### Crystals that contain phosphorus: estimated Vickers hardness, volume per atom and bulk modulus

Here are 9 crystals that contain phosphorus with their estimated Vickers hardness, volume per atom and bulk modulus, all calculated with PET-OMAD-S in UPET 0.3.1.

```
crystal,estimated Vickers hardness (GPa),volume per atom (Å³),bulk modulus (GPa)
Al5AsP4 (I-4m2),6.2,20.9,80
Al2InP3 (P3m1),5.5,22.0,76
Al4As3P (Amm2),5.6,22.2,71
In3BAs2P2 (Pmm2),5.0,22.5,69
AlGaIn3As3P2 (Cm),4.6,24.8,62
Al6Sb3AsP2 (Pmm2),4.8,24.9,63
Ga3In3Sb2AsP3 (Cm),4.3,25.8,57
AlIn2Sb2P (Cm),3.6,29.1,52
In4Sb2AsP (P-42m),3.3,30.5,48
```

On the whole, the estimated Vickers hardness rises with the bulk modulus: where the bulk modulus is higher, the estimated Vickers hardness tends to be higher too. Al2InP3 and Al4As3P go against this: Al2InP3 has the higher bulk modulus (76 GPa against 71 GPa), yet its estimated Vickers hardness is lower, 5.5 GPa against 5.6 GPa. In4Sb2AsP has the lowest estimated Vickers hardness, 3.3 GPa, and Al5AsP4 the highest, 6.2 GPa.